The table covers 8 crystals that contain silicon. Its columns give the maximum atomic spin moment, degree of spin polarisation near the Fermi level and density of states near the Fermi level, computed with WC in SIESTA. The calculations used structures already relaxed with a different method, PBE. Unlike the other values, the mean atomic mass is simply worked out from the formula.

```
crystal	structure	mean atomic mass (u)	max. spin moment of an atom (μB)	degree of spin polarisation (%)	DOS within 0.2 eV of the Fermi level (states/eV per atom)
Hf3Co3Si2Ge	P-62m	93.5	0.15	0.7	0.7
Hf2CoNi3Si4	C222	70.4	0.47	1.7	0.6
ZrTaCoSi2	I-4m2	77.5	1.12	1.9	0.7
Mn2GaAg4Si	R-3m	79.9	3.98	15.2	0.3
CoRe2Si	F-43m	114.9	1.41	20.2	0.7
CoRuSiGe	Pm	65.2	0.57	23.3	0.6
VCo2Si	Heusler	49.2	0.98	37.8	1.0
VNiSi	half-Heusler	45.9	0.83	87.1	1.3
```

- Compare the mean atomic mass with the degree of spin polarisation near the Fermi level. In most cases the crystal whose mean atomic mass is higher has the lower degree of spin polarisation near the Fermi level.
- Compare CoRe2Si and Hf2CoNi3Si4. CoRe2Si has the higher mean atomic mass, 114.9 u against 70.4 u. But its degree of spin polarisation near the Fermi level, 20.2 %, is higher than the 1.7 % of Hf2CoNi3Si4.
- Of all the crystals here, VNiSi has the highest degree of spin polarisation near the Fermi level: 87.1 %. At the other end sits Hf3Co3Si2Ge, with 0.7 %.